# Point defects in crystals that contain nitrogen: maximum gap near the Fermi level and maximum atomic spin moment

Calculations with r2SCAN+D3(BJ) in VASP provide the maximum gap near the Fermi level and maximum atomic spin moment of 10 point defects in crystals that contain nitrogen, which are given in the table below. The calculations use structures that had previously been relaxed with PBEsol.

```
crystal,crystal structure,defect,max. gap near the Fermi level (eV),max. spin moment of an atom (μB)
Si3N4,P6_3/m,"far pair of C dopants, cell of 28 atoms",2.4,0.4
AlN,wurtzite,"N vacancy, cell of 35 atoms",3.0,0.0
Si5GeN8,Pm,20% Sb,0.6,0.3
Ge2SiN4,I-42d,"Ga-doped, cell of 28 atoms",2.9,0.1
Si2GeN4,Pm,"Ge vacancy (site 2 of 2), cell of 27 atoms",2.6,0.7
LiH2N,I-4,"Li vacancy (14-fold site), cell of 31 atoms",3.3,0.2
Na3NO3,I4cm,8.33% F,0.8,0.6
MgGeN2,P3m1,"Ge-on-Mg antisite, cell of 36 atoms",0.6,0.0
Mg3H3N,Pm-3m,"Mg vacancy, cell of 55 atoms",3.2,0.4
Si3Ge3N8,Pm,"Si vacancy (site 1 of 3), cell of 27 atoms",1.9,0.8
```

For this set, the maximum atomic spin moment and the maximum gap near the Fermi level appear to be unrelated.